PET-OMat-S calculations in UPET supply the density, volume per atom and formation energy for the 10 crystals that contain nitrogen of this table. The mean atomic mass is not a calculated result but follows from the formula.

```
crystal   structure  mean atomic mass (u)  density (g/cm³)  volume per atom (Å³)  formation energy (eV/atom)
Ni3NCl3       Pm-3m                  42.3             5.09                 13.82                       0.057
NaSbN2         R-3m                  43.2             5.56                 12.89                       0.083
Li4PC2N3       Amm2                  12.5             1.41                 14.73                      -0.539
ZrTi2VN4     P4/mmm                  36.7             5.97                 10.22                      -1.549
Zr3TiN4       Pm-3m                  47.2             6.75                 11.61                      -1.762
TiWN           Cmmm                  81.9            11.01                 12.35                      -0.726
In5Sb3N2        R3m                  96.7             5.90                 27.24                       0.272
Al3In2N5        R3m                  38.1             4.98                 12.70                      -0.740
Ga3SbN4       P-43m                  48.4             5.93                 13.55                       0.016
Hf3Ti5N4       Amm2                  69.2             8.45                 13.61                      -1.321
```

At 27.24 Å³, the volume per atom of In5Sb3N2 is the largest in the table. That of ZrTi2VN4, at 10.22 Å³, is the smallest. As a rule, the formation energy is higher where the volume per atom is larger, with some exceptions. One exception is Li4PC2N3. It has a larger volume per atom than NaSbN2, 14.73 Å³ against 12.89 Å³, but a lower formation energy, -0.539 eV/atom against 0.083 eV/atom. Crystals that contain antimony, 3 in number, average 17.89 Å³ in volume per atom. The remaining ones average 12.72 Å³.